Computed density, mean nearest-neighbour distance and formation energy of some crystals of space group I4mm

The table below lists the density, mean nearest-neighbour distance and formation energy of 16 crystals of space group I4mm, as calculated with PBEsol in VASP. The mean atomic mass needs no calculation of this kind, since it follows from the formula alone.

| crystal | density (g/cm³) | mean nearest-neighbour distance (Å) | formation energy (eV/atom) | mean atomic mass (u) |
|---|---|---|---|---|
| SrLaAlO4 | 6.02 | 2.076 | -3.2887 | 45.4 |
| NaLaTiO4 | 5.10 | 2.057 | -3.0539 | 39.1 |
| HfWO5 | 5.47 | 1.867 | -2.6350 | 63.2 |
| ZrTiSn2O6 | 5.84 | 2.001 | -2.4455 | 47.3 |
| BaIrPbO4 | 9.85 | 2.155 | -1.4614 | 85.8 |
| Sc4In2BN7 | 5.51 | 1.996 | -0.9040 | 37.0 |
| SrPt2BiP | 11.01 | 2.649 | -0.6061 | 143.5 |
| HfRuMoN3 | 10.87 | 2.030 | -0.5888 | 69.6 |
| Ni2Pt2SiGe3 | 11.16 | 2.437 | -0.3685 | 94.2 |
| Ba4Pd8Sb4PN3 | 7.72 | 2.487 | -0.3106 | 98.0 |
| ZrHfIn6 | 9.21 | 3.028 | -0.2209 | 119.8 |
| AlCoPtRu2 | 12.20 | 2.575 | -0.1108 | 96.6 |
| Zr4Ti4Ag3Hg | 7.97 | 2.837 | -0.1002 | 90.0 |
| Zr4Ti4ZnAg3 | 7.15 | 2.809 | -0.0828 | 78.8 |
| Fe2NiRu2 | 10.38 | 2.521 | 0.1310 | 74.5 |
| Ta3W4 | 18.03 | 2.693 | 0.2910 | 182.6 |

Of all the crystals listed, Ta3W4 has the highest formation energy (0.2910 eV/atom) and SrLaAlO4 the lowest (-3.2887 eV/atom). On the whole, the formation energy is higher where the mean nearest-neighbour distance is larger, though the tendency is not without exceptions. An exception is SrLaAlO4: its mean nearest-neighbour distance is larger than that of Sc4In2BN7 (2.076 Å against 1.996 Å), yet its formation energy is lower (-3.2887 eV/atom against -0.9040 eV/atom). A similar departure is seen with ZrHfIn6 and Fe2NiRu2. The mean nearest-neighbour distance of ZrHfIn6 is larger than that of Fe2NiRu2, 3.028 Å against 2.521 Å, but its formation energy, -0.2209 eV/atom, is lower than that of Fe2NiRu2, which is 0.1310 eV/atom. The 5 crystals that contain oxygen have a mean formation energy of -2.5769 eV/atom, the others one of -0.2610 eV/atom.